Below are calculated values of the Poisson's ratio and lattice parameter a for 13 crystals with the zinc-blende structure. The method is PET-MAD-S 1.6, and the program is UPET.

```
crystal  Poisson's ratio   a (Å)
GaBi                0.26  6.3571
GaSb                0.25  6.1379
ZnTe                0.28  6.1101
SiSn                0.30  6.0290
GaAs                0.23  5.6731
CuBr                0.40  5.6476
CuCl                0.42  5.3485
YN                  0.35  5.2646
CdO                 0.44  5.0643
ScN                 0.34  4.8678
NbC                 0.35  4.8340
TaC                 0.34  4.8175
CuO                 0.45  4.4683
```

The Poisson's ratio is highest for CuO, with 0.45. It is lowest for GaAs, with 0.23. Most crystals with a larger lattice parameter a have a lower Poisson's ratio. The rule is not strict. The tendency fails for CuCl and TaC. Of the two, CuCl has the larger lattice parameter a, with 5.3485 Å against 4.8175 Å. But the Poisson's ratio of CuCl is higher: 0.42 against 0.34. Among the crystals, 3 contain gallium. Their mean Poisson's ratio is 0.25, against 0.37 for the rest.